# Results for crystals of space group P3m1: mean nearest-neighbour distance, Poisson's ratio, elastic constant C33 and longitudinal speed of sound

Each of the 10 crystals of space group P3m1 in the table has its mean nearest-neighbour distance, Poisson's ratio, elastic constant C33 and longitudinal speed of sound listed, as calculated with PET-OMAD-S in UPET.

| crystal | mean nearest-neighbour distance (Å) | Poisson's ratio | C33 (GPa) | longitudinal speed of sound (km/s) |
|---|---|---|---|---|
| SiGe4Sn8Pb3 | 2.65 | 0.316 | 80.44 | 3.3 |
| Cd2HgTeS2 | 2.57 | 0.378 | 82.98 | 3.4 |
| Al3SbAsP | 2.45 | 0.280 | 130.80 | 5.5 |
| Si3Ge2Sn | 2.43 | 0.287 | 131.72 | 5.2 |
| AlInP2 | 2.41 | 0.296 | 146.21 | 5.7 |
| BeCdSeS | 2.26 | 0.322 | 155.25 | 4.6 |
| HgGeAsN | 2.10 | 0.316 | 157.28 | 3.8 |
| MgZnO2 | 1.97 | 0.357 | 165.22 | 6.5 |
| WSiC2 | 1.92 | 0.358 | 448.14 | 6.1 |
| HfMoCO | 2.20 | 0.335 | 478.57 | 5.7 |

No crystal here exceeds the mean nearest-neighbour distance of SiGe4Sn8Pb3, which is 2.65 Å, and none falls below that of WSiC2, which is 1.92 Å. In most pairs, the crystal with the higher elastic constant C33 has the smaller mean nearest-neighbour distance. An exception appears with HfMoCO (elastic constant C33 478.57 GPa, mean nearest-neighbour distance 2.20 Å) and MgZnO2 (elastic constant C33 165.22 GPa, mean nearest-neighbour distance 1.97 Å): the crystal with the higher elastic constant C33, HfMoCO, has the larger mean nearest-neighbour distance.